The table lists the elastic constant C33 and density of 13 crystals that contain carbon. All values were calculated with PET-MAD-S 1.6 in UPET.

| crystal | C33 (GPa) | density (g/cm³) |
|---|---|---|
| Si4Ge2SnC (P3m1) | 201.07 | 4.1 |
| BaCd2TeC (P3m1) | 93.56 | 6.4 |
| HfNbCN (P3m1) | 594.38 | 10.8 |
| TaMoC2 (P-6) | 669.78 | 10.9 |
| ZrTaCN (P4/mmm) | 632.41 | 10.6 |
| Ge2Sn9C (P3m1) | 94.23 | 5.5 |
| Ta4SiC3 (P6_3/mmc) | 354.30 | 13.3 |
| Nb3Al2WC2 (P3m1) | 345.22 | 7.9 |
| RuWC2 (P3m1) | 416.54 | 10.5 |
| NbVRuC (P-6m2) | 418.17 | 8.5 |
| Si7Ge3C4 (R3m) | 321.25 | 3.9 |
| NbWSiC (P3m1) | 449.24 | 10.0 |
| Zr2Ti2CN3 (R-3m) | 435.75 | 6.2 |

Crystals with a higher elastic constant C33 mostly have a higher density as well. The trend has exceptions. One is NbWSiC. Its elastic constant C33 is 449.24 GPa, above the 354.30 GPa of Ta4SiC3. But its density, 10.0 g/cm³, is lower than the 13.3 g/cm³ of Ta4SiC3. Split the table in two. The 3 crystals that contain germanium have a mean elastic constant C33 of 205.52 GPa. The rest have 440.94 GPa.